# Results for crystals that contain selenium: band gaps

We calculated band gaps for 10 crystals that contain selenium. The method was HSE06 and the program was the unnamed code. The results are collected in the table below. The atomic positions and cell shapes had already been relaxed with rVV10. The present calculations start from those structures. One column needs no calculation at all. The mean atomic mass comes straight from the chemical formula.

| crystal | band gap (eV) | mean atomic mass (u) |
|---|---|---|
| ZrPt3Se4S4 (P2/m) | 0.586 | 93 |
| WSeS (P-6m2) | 1.112 | 98 |
| PtWSe2S2 (C2/m) | 0.000 | 100 |
| SnSeS (Cm) | 1.245 | 77 |
| GeSn2Pb5Te2Se6 (Cm) | 1.172 | 130 |
| CrSe2 (P-3m1) | 0.000 | 70 |
| V3WTe4Se4 (P3m1) | 0.000 | 97 |
| HfSeS (Cm) | 1.480 | 97 |
| HfSnTe2Se2 (P2/m) | 0.000 | 118 |
| BaSnTeSe2 (R3m) | 0.000 | 108 |

Put the mean atomic mass column next to the band gap column and no pattern appears. In this set there is no clear link between them. It helps to look at a subset. Among the crystals, 5 contain sulfur. Their mean band gap is 0.885 eV, against 0.234 eV for the remaining ones. Although WSeS and V3WTe4Se4 agree closely in mean atomic mass (98 u against 97 u), they differ clearly in band gap. The values are 1.112 eV and 0.000 eV.